Electron affinity and ionisation energy of films that contain gold

Below are the electron affinity and ionisation energy of 7 films that contain gold. Each value was computed with r2SCAN in the unnamed plane-wave code.

| crystal | crystal structure | film | electron affinity (eV) | ionisation energy (eV) |
|---|---|---|---|---|
| AuO(001) | C2/c | 5.1 Å | 6.0 | 6.3 |
| AuSbTe(110) | C2/c | 4.2 Å | 3.9 | 4.7 |
| KAuS(100) | Cmcm | 15.7 Å | 2.1 | 4.5 |
| YAuS2(11-20) | P3m1 | 8.8 Å | 3.4 | 4.3 |
| Sr2Au2AsP(11-20) | P-6m2 | 4.4 Å | 2.8 | 3.7 |
| Li4CuAuSb2(11-20) | R3m | 11.3 Å | 3.3 | 3.6 |
| Cs2CuAuO2(010) | C2/m | 11.6 Å | 1.2 | 2.3 |

Crystals with a higher ionisation energy tend to have a larger electron affinity. Compare KAuS(100) (ionisation energy 4.5 eV, electron affinity 2.1 eV) with Li4CuAuSb2(11-20) (ionisation energy 3.6 eV, electron affinity 3.3 eV). The ionisation energy is higher for KAuS(100), but the electron affinity is smaller, contrary to the tendency. AuO(001) has the highest ionisation energy in the table (6.3 eV). The lowest ionisation energy is found for Cs2CuAuO2(010) (2.3 eV).